## Computed maximum atomic spin moment, degree of spin polarisation near the Fermi level and Fermi velocity for crystals that contain cobalt

This table collects calculated maximum atomic spin moment, degree of spin polarisation near the Fermi level and Fermi velocity for 15 crystals that contain cobalt, obtained with BLYP in SIESTA. Structure relaxation had been done separately with PBE. The mean atomic mass is fixed by the formula of each crystal.

```json
[
  {"crystal": "Al2CoIr", "structure": "P4/mmm", "max. spin moment of an atom (μB)": 0.26, "degree of spin polarisation (%)": 17, "mean Fermi velocity (×10⁵ m/s)": 4.1, "mean atomic mass (u)": 76.28},
  {"crystal": "Al2CoCu", "structure": "P4/mmm", "max. spin moment of an atom (μB)": 0.41, "degree of spin polarisation (%)": 2, "mean Fermi velocity (×10⁵ m/s)": 5.4, "mean atomic mass (u)": 44.11},
  {"crystal": "TiAlCoNi", "structure": "P4mm", "max. spin moment of an atom (μB)": 0.56, "degree of spin polarisation (%)": 3, "mean Fermi velocity (×10⁵ m/s)": 2.6, "mean atomic mass (u)": 48.12},
  {"crystal": "ScHfCo2", "structure": "Heusler", "max. spin moment of an atom (μB)": 0.66, "degree of spin polarisation (%)": 23, "mean Fermi velocity (×10⁵ m/s)": 4.3, "mean atomic mass (u)": 85.33},
  {"crystal": "CoNi2Mo", "structure": "F-43m", "max. spin moment of an atom (μB)": 0.70, "degree of spin polarisation (%)": 21, "mean Fermi velocity (×10⁵ m/s)": 1.9, "mean atomic mass (u)": 68.07},
  {"crystal": "Al2CoPt", "structure": "P4/mmm", "max. spin moment of an atom (μB)": 0.72, "degree of spin polarisation (%)": 15, "mean Fermi velocity (×10⁵ m/s)": 6.2, "mean atomic mass (u)": 76.99},
  {"crystal": "In2CoNi", "structure": "P4/mmm", "max. spin moment of an atom (μB)": 0.82, "degree of spin polarisation (%)": 24, "mean Fermi velocity (×10⁵ m/s)": 4.3, "mean atomic mass (u)": 86.82},
  {"crystal": "CoNiPd2", "structure": "P4/mmm", "max. spin moment of an atom (μB)": 1.95, "degree of spin polarisation (%)": 83, "mean Fermi velocity (×10⁵ m/s)": 2.2, "mean atomic mass (u)": 82.62},
  {"crystal": "CoNi2Pd", "structure": "F-43m", "max. spin moment of an atom (μB)": 1.96, "degree of spin polarisation (%)": 78, "mean Fermi velocity (×10⁵ m/s)": 2.2, "mean atomic mass (u)": 70.68},
  {"crystal": "CrCo2Si", "structure": "Heusler", "max. spin moment of an atom (μB)": 2.02, "degree of spin polarisation (%)": 99, "mean Fermi velocity (×10⁵ m/s)": 2.0, "mean atomic mass (u)": 49.49},
  {"crystal": "FeCo2Ni", "structure": "I4/mmm", "max. spin moment of an atom (μB)": 2.57, "degree of spin polarisation (%)": 69, "mean Fermi velocity (×10⁵ m/s)": 3.1, "mean atomic mass (u)": 58.10},
  {"crystal": "Fe2CoNi", "structure": "P4/mmm", "max. spin moment of an atom (μB)": 2.64, "degree of spin polarisation (%)": 68, "mean Fermi velocity (×10⁵ m/s)": 3.1, "mean atomic mass (u)": 57.33},
  {"crystal": "Fe2CoPt", "structure": "R3m", "max. spin moment of an atom (μB)": 2.83, "degree of spin polarisation (%)": 61, "mean Fermi velocity (×10⁵ m/s)": 3.1, "mean atomic mass (u)": 91.43},
  {"crystal": "Fe2CoPd", "structure": "R3m", "max. spin moment of an atom (μB)": 2.84, "degree of spin polarisation (%)": 66, "mean Fermi velocity (×10⁵ m/s)": 2.8, "mean atomic mass (u)": 69.26},
  {"crystal": "MnCoNi2", "structure": "Pmmm", "max. spin moment of an atom (μB)": 3.20, "degree of spin polarisation (%)": 24, "mean Fermi velocity (×10⁵ m/s)": 2.7, "mean atomic mass (u)": 57.81}
]
```

The degree of spin polarisation near the Fermi level and the maximum atomic spin moment tend to rise together across the table. An exception appears when CoNiPd2 is compared with MnCoNi2. With a degree of spin polarisation near the Fermi level of 83 % against 24 %, CoNiPd2 has the higher degree of spin polarisation near the Fermi level, while its maximum atomic spin moment (1.95 μB) is smaller than that of MnCoNi2 (3.20 μB).

The values of degree of spin polarisation near the Fermi level span from 99 % for CrCo2Si down to 2 % for Al2CoCu. The 4 crystals that contain aluminium have a mean degree of spin polarisation near the Fermi level of 9 %. The others have a mean degree of spin polarisation near the Fermi level of 56 %.